## Table of minimum direct gap, ionisation energy and electron affinity for sheets that contain indium

The table holds calculated minimum direct gap, ionisation energy and electron affinity. It covers 6 sheets that contain indium. The calculations used PBEsol+D3(BJ) in GPAW 26.7.0. A relaxation with PBE+D3(BJ) preceded these calculations.

```
crystal,form,minimum direct gap (eV),ionisation energy (eV),electron affinity (eV)
GaIn3Se3S,single layer,1.71,6.05,4.5
InS,"turned 180°, S over a hollow",1.28,5.98,4.7
InSe,"parallel, Se over Se",1.20,5.58,4.4
GaInSe2,4 layers,0.69,5.14,4.5
InTe,2 layers,0.99,5.03,4.1
InCuTe2,3 layers,0.25,4.21,4.0
```

There is a positive tendency. Where the electron affinity is larger, the ionisation energy is mostly higher too. An exception: InS has a larger electron affinity than GaIn3Se3S (4.7 eV against 4.5 eV). Its ionisation energy is lower all the same (5.98 eV against 6.05 eV). InS has the largest electron affinity in the table, 4.7 eV. InCuTe2 has the smallest electron affinity, 4.0 eV.